The table lists the minimum optical phonon frequency, formation energy and volume per atom of 9 crystals that contain arsenic, calculated with PET-OMat-S in UPET.

| crystal | min. optical phonon at Γ (cm⁻¹) | formation energy (eV/atom) | volume per atom (Å³) |
|---|---|---|---|
| LiNd2AgAs4 (P-4m2) | −110 | −0.9087 | 21.5 |
| Al3AsSe3 (R3m) | 26 | −0.0680 | 24.0 |
| MgPtAs2 (R3m) | 26 | −0.0972 | 24.5 |
| Ga4Sb4As3P5 (Cm) | 40 | 0.0083 | 25.2 |
| Al2In2SbAs3 (Pm) | 51 | −0.2740 | 28.0 |
| Al3In2AsP4 (Imm2) | 60 | −0.4464 | 23.4 |
| Al5As3P2 (Imm2) | 79 | −0.5357 | 22.4 |
| ScAlAsP (Cc) | 85 | −0.6837 | 24.8 |
| Cr3Si4As2 (C222) | 96 | −0.0163 | 13.0 |

Across the table, Al2In2SbAs3 is at the top end of the volume per atom range with 28.0 Å³, and Cr3Si4As2 is at the bottom end with 13.0 Å³. Sorting by formation energy does not produce any recognizable order in the volume per atom.

Negative phonon frequencies in the table correspond to imaginary modes. They mark the structure as unstable in the form considered here.